Calculated band gap and effective electron mass of crystals of space group R-3m

The following table gives calculated values for the band gap and effective electron mass of 12 crystals of space group R-3m. The calculations were carried out in the unnamed code with PBE.

<table>
<tr><th>crystal</th><th>band gap (eV)</th><th>electron mass (mₑ)</th></tr>
<tr><td>BaSrO2</td><td>2.69</td><td>0.529</td></tr>
<tr><td>ScZn2Ga3O8</td><td>2.42</td><td>0.252</td></tr>
<tr><td>LiCuCl2</td><td>1.77</td><td>0.383</td></tr>
<tr><td>CrAl3Cd2S8</td><td>1.45</td><td>0.642</td></tr>
<tr><td>Ga3InCd2O8</td><td>1.27</td><td>0.173</td></tr>
<tr><td>Na2MgMn3O8</td><td>1.08</td><td>1.474</td></tr>
<tr><td>LiBiTe2</td><td>1.08</td><td>0.155</td></tr>
<tr><td>AlAgO2</td><td>0.79</td><td>0.271</td></tr>
<tr><td>CsS2O6</td><td>0.78</td><td>0.261</td></tr>
<tr><td>Mg4Cd3O7</td><td>0.75</td><td>0.233</td></tr>
<tr><td>GaInN2</td><td>0.41</td><td>0.266</td></tr>
<tr><td>Sn2Se3S</td><td>0.36</td><td>0.310</td></tr>
</table>

Knowing the band gap of a crystal in this table does not allow a reliable guess at its effective electron mass. The effective electron mass ranges from 0.155 mₑ for LiBiTe2 to 1.474 mₑ for Na2MgMn3O8.